Listed here are 18 crystals that contain osmium with their maximum atomic spin moments. The values were calculated with r2SCAN, using VASP. Structural relaxation had been carried out earlier with PBE. Mean atomic masses are derived from the formulae, not from the calculations.

<table>
<tr><th>crystal</th><th>structure</th><th>mean atomic mass (u)</th><th>max. spin moment of an atom (μB)</th></tr>
<tr><td>Fe5Pt2Os</td><td>Cmmm</td><td>107</td><td>3.04</td></tr>
<tr><td>ZrMnOsMo</td><td>I-4m2</td><td>108</td><td>3.05</td></tr>
<tr><td>PdRuOs4</td><td>Cmme</td><td>161</td><td>0.95</td></tr>
<tr><td>Ba2CaOsO6</td><td>Fm-3m</td><td>60</td><td>1.41</td></tr>
<tr><td>Zr2Co3Os</td><td>R-3m</td><td>92</td><td>1.48</td></tr>
<tr><td>Na2LiOs2O6</td><td>R-3</td><td>48</td><td>0.38</td></tr>
<tr><td>LaOs3Pb2</td><td>P6/mmm</td><td>187</td><td>0.84</td></tr>
<tr><td>VOs2Si</td><td>Heusler</td><td>115</td><td>1.02</td></tr>
<tr><td>K2LiOs2O6</td><td>R-3</td><td>51</td><td>0.44</td></tr>
<tr><td>Ba2CdOsO6</td><td>Fm-3m</td><td>67</td><td>1.41</td></tr>
<tr><td>K2OsI5Br</td><td>I4mm</td><td>109</td><td>1.56</td></tr>
<tr><td>K2OsBrCl5</td><td>I4mm</td><td>58</td><td>1.55</td></tr>
<tr><td>TaOsSb2O8</td><td>I-4</td><td>62</td><td>0.56</td></tr>
<tr><td>Fe3OsB4</td><td>Pm</td><td>50</td><td>2.28</td></tr>
<tr><td>ZrMnOsW</td><td>I-4m2</td><td>130</td><td>2.59</td></tr>
<tr><td>Li2NbOsO6</td><td>R3</td><td>39</td><td>2.08</td></tr>
<tr><td>ZrMnCrOs</td><td>I-4m2</td><td>97</td><td>3.25</td></tr>
<tr><td>MgOsO3</td><td>R-3</td><td>53</td><td>0.86</td></tr>
</table>

Sorting the crystals by maximum atomic spin moment leaves the mean atomic mass without any clear pattern. Crystals that contain manganese, 3 in number, show a mean maximum atomic spin moment of 2.96 μB, compared with 1.32 μB for the rest. No crystal in the table exceeds the maximum atomic spin moment of ZrMnCrOs, which is 3.25 μB, and none falls below that of Na2LiOs2O6, which is 0.38 μB.

It should be borne in mind that calculations of this sort cannot establish whether all of these crystals can be made. Some exist only on paper.